**Degree of spin polarisation near the Fermi level and net spin moment per atom calculated for crystals of three elements**

Calculated values of degree of spin polarisation near the Fermi level and net spin moment per atom are given below for 7 crystals of three elements. All were obtained with r2SCAN+rVV10 using VASP. The geometries used here had been relaxed with LDA.

```
crystal	structure	degree of spin polarisation (%)	net moment per atom (μB)
HfTa2Fe	P4/mmm	2	0.2
MnFe2Ni3	P4/mmm	34	1.8
SmGa2Pd2	I4/mmm	64	1.2
FeHSe2	Pnnm	15	0.2
MnZn2Ni	P4/mmm	49	0.8
ZrTa2Fe	P4/mmm	1	0.2
ScTa2Fe	P4/mmm	5	0.3
```

The highest degree of spin polarisation near the Fermi level in the table is found for SmGa2Pd2 (64 %), the lowest for ZrTa2Fe (1 %). Crystals with a larger net spin moment per atom tend to have a higher degree of spin polarisation near the Fermi level as well. This tendency is not followed by MnFe2Ni3 and SmGa2Pd2. Although MnFe2Ni3 has the larger net spin moment per atom (1.8 μB against 1.2 μB), its degree of spin polarisation near the Fermi level is lower (34 % against 64 %). For the 3 crystals that contain tantalum, the degree of spin polarisation near the Fermi level averages 3 %, whereas the remaining crystals average 40 %.